Using the unnamed code with PBEsol, the density and band gap were calculated for 11 crystals that contain yttrium, and the table below presents them side by side. Whether all of these crystals can be made is not something calculations of this kind can show, and a number of them exist only on paper.

```
crystal     structure  density (g/cm³)  band gap (eV)
YPt2Si2        P4/nmm           10.525            0.0
YInPt2Bi       P4/nmm           11.653            0.0
YAgSi           P-62m            6.452            0.0
Th3Y       Cu3Au type           10.664            0.0
GdY5             Amm2            5.333            0.0
YNi2P2         I4/mmm            6.531            0.0
YScGaInN4        R-3m            6.563            0.7
YAl3In2N6          Cm            5.100            1.5
YAlAsN           P3m1            4.248            1.6
YSc3O6         Pmn2_1            4.907            2.4
GdYSc2O6       Pmn2_1            5.893            3.4
```

Crystals with a larger band gap tend to have a lower density, although this is a tendency rather than a strict rule. Compare YScGaInN4 with GdY5: YScGaInN4 has the larger band gap, 0.7 eV against 0.0 eV, while its density of 6.563 g/cm³ is higher than the 5.333 g/cm³ of GdY5. GdYSc2O6 and YAl3In2N6 also do not follow the pattern, since GdYSc2O6 has the larger band gap of the two, 3.4 eV to 1.5 eV, while its density of 5.893 g/cm³ is higher than the 5.100 g/cm³ of YAl3In2N6.